Crystals of space group Amm2: effective electron mass and effective hole mass

The following table holds calculated values. It gives the effective electron mass and effective hole mass for 9 crystals of space group Amm2. The calculations used vdW-DF-cx in SIESTA.

```
crystal       electron mass (mₑ)  hole mass (mₑ)
CrMoO6                       0.9            1.49
Li4SiPCN3                    0.6            0.88
CrWO6                        0.5            1.51
AlGaB2N4                     0.5            0.64
Li4Si2PN3                    0.3            0.92
Cs2Y2Hg2SeS5                 0.3            0.58
Cs2Y2Hg2Se5S                 0.2            0.47
MgZn2CdO4                    0.2            0.56
ZnCd3Te2Se2                  0.1            0.16
```

CrWO6 has the largest effective hole mass in the table, at 1.51 mₑ. ZnCd3Te2Se2 has the smallest, at 0.16 mₑ. Where the effective hole mass is larger, the effective electron mass is usually larger too. Li4Si2PN3 and AlGaB2N4 form an exception. Li4Si2PN3 has the larger effective hole mass of the two, with 0.92 mₑ against 0.64 mₑ. Its effective electron mass, however, is smaller, with 0.3 mₑ against 0.5 mₑ. In effective hole mass, CrMoO6 and CrWO6 hardly differ (1.49 mₑ and 1.51 mₑ). In effective electron mass they differ clearly (0.9 mₑ and 0.5 mₑ). The mean effective hole mass is 0.40 mₑ for the 3 crystals that contain selenium. It is 1.00 mₑ for all other crystals.